For 6 crystals that contain sulfur, the minimum direct gap and volume per atom were calculated with optB88-vdW using VASP, and the results are collected in the table below.

\begin{tabular}{lrrr}
\hline
crystal & structure & minimum direct gap (eV) & volume per atom (Å³) \\
\hline
ScCuSO & Pmm2 & 0.5 & 14.9 \\
WSeS & P6\_3mc & 1.6 & 19.7 \\
Au2S & Pn-3m & 2.0 & 25.1 \\
SnS2 & P6\_3mc & 1.3 & 23.5 \\
AlCuSeS & I2\_12\_12\_1 & 1.3 & 20.4 \\
Bi2SO2 & Pnnm & 1.1 & 18.1 \\
\hline
\end{tabular}

At 2.0 eV, the minimum direct gap of Au2S is the largest in the set. At the other end, ScCuSO has a minimum direct gap of 0.5 eV. The volume per atom and the minimum direct gap broadly move together: crystals with a larger volume per atom mostly show a larger minimum direct gap. SnS2 and WSeS go against this tendency. SnS2 has the larger volume per atom (23.5 Å³ against 19.7 Å³), yet its minimum direct gap is smaller (1.3 eV against 1.6 eV).